Using UPET 0.3.1 at the PET-OMat-S level, we computed the mean nearest-neighbour distance, Young's modulus and bulk modulus of 19 crystals that contain zinc. The table collects these results.

```
crystal         structure  mean nearest-neighbour distance (Å)  Young's modulus (GPa)  bulk modulus (GPa)
ZnPbTe2              R-3m                                 3.01                     28               44.74
CsYZn8               C2/m                                 2.75                     30               19.43
Mg3ZnCdTe5             Pm                                 2.78                     36               35.33
ZnPb2Te2Se         I4/mmm                                 2.72                     36               22.90
MgZnCd2Te4           Pmm2                                 2.76                     38               36.05
MgZnHgTe3            P3m1                                 2.76                     38               36.42
LiZn            CsCl type                                 2.67                     46               35.06
Zn2Cd2Hg2Se3S3         Pc                                 2.51                     49               49.89
MnZnCd2O4            P3m1                                 2.10                     69              100.42
Zn4TeSeS2           P-4m2                                 2.44                     70               56.68
Mn3Zn2Tl           P4/mmm                                 2.69                     71               63.13
ZnNiGe2             P-3m1                                 2.45                     84               87.40
Mg3MnZnCdO6            Cm                                 2.02                     98              108.78
HfZn            CsCl type                                 2.86                    112              114.39
LaZnFeO4              R3m                                 2.03                    115              125.40
Nb3ZnNi              I4mm                                 2.72                    123              154.61
MnZnNiO4             Imma                                 1.95                    179              154.52
Zn2SiGeN4              Pc                                 1.85                    262              176.03
ZnFeB8               C2/m                                 1.78                    266              183.40
```

Of the crystals in the table, ZnPbTe2 has the largest mean nearest-neighbour distance, 3.01 Å, and ZnFeB8 has the smallest, 1.78 Å. Crystals with a larger mean nearest-neighbour distance mostly have a lower Young's modulus, although this is a tendency rather than a strict rule. Compare HfZn with LiZn. Although HfZn has the larger mean nearest-neighbour distance of the two (2.86 Å against 2.67 Å), its Young's modulus of 112 GPa is higher than the 46 GPa of LiZn.